# Computed surface energy, mean nearest-neighbour distance and work function in films that contain platinum

The values in this table were calculated, not taken from elsewhere: surface energy, mean nearest-neighbour distance and work function for 10 films that contain platinum, from r2SCAN runs in the unnamed code.

| crystal | crystal structure | film | surface energy (J/m²) | mean nearest-neighbour distance (Å) | work function (eV) |
|---|---|---|---|---|---|
| PtSbAs(001) | P2_13 | 15.6 Å | 1.005 | 2.532 | 5.06 |
| Cu5Pt(100) | C2/m | 12.9 Å | 1.539 | 2.551 | 4.92 |
| Al2NiPt(100) | I4/mmm | 6.2 Å | 1.488 | 2.502 | 4.89 |
| NiPt3Si4(010) | P2_1/m | 7.1 Å | 1.638 | 2.305 | 4.77 |
| NiPtGe2(010) | Pmn2_1 | 16.7 Å | 1.708 | 2.414 | 4.77 |
| Ni2Pd3PtSi3(010) | Amm2 | 15.8 Å | 1.977 | 2.342 | 4.68 |
| Pt2Si3(0001) | P6_3/mmc | 18.1 Å | 1.278 | 2.439 | 4.28 |
| Ti2Pt2SiGe(11-20) | R3m | 6.2 Å | 2.205 | 2.477 | 4.27 |
| Li2PtSb(110) | F-43m | 4.5 Å | 0.621 | 2.588 | 3.66 |
| BaZnGaPt(11-20) | R3m | 8.8 Å | 0.761 | 2.697 | 2.92 |

Of all the crystals in the table, Ti2Pt2SiGe(11-20) came out with the highest surface energy, 2.205 J/m², while Li2PtSb(110) came out with the lowest surface energy, 0.621 J/m². Crystals with a larger mean nearest-neighbour distance mostly had a lower surface energy. Ti2Pt2SiGe(11-20) and NiPt3Si4(010) did not fit this. The mean nearest-neighbour distance of Ti2Pt2SiGe(11-20) was larger (2.477 Å against 2.305 Å), but its surface energy was higher, 2.205 J/m² against 1.638 J/m². The comparison of Cu5Pt(100) with Pt2Si3(0001) was one more case that did not follow the trend. The mean nearest-neighbour distance was larger for Cu5Pt(100), at 2.551 Å compared with 2.439 Å for Pt2Si3(0001), yet the surface energy of Cu5Pt(100) was higher, at 1.539 J/m² compared with 1.278 J/m². The 4 crystals that contain silicon had a mean surface energy of 1.774 J/m², against 1.187 J/m² for the rest.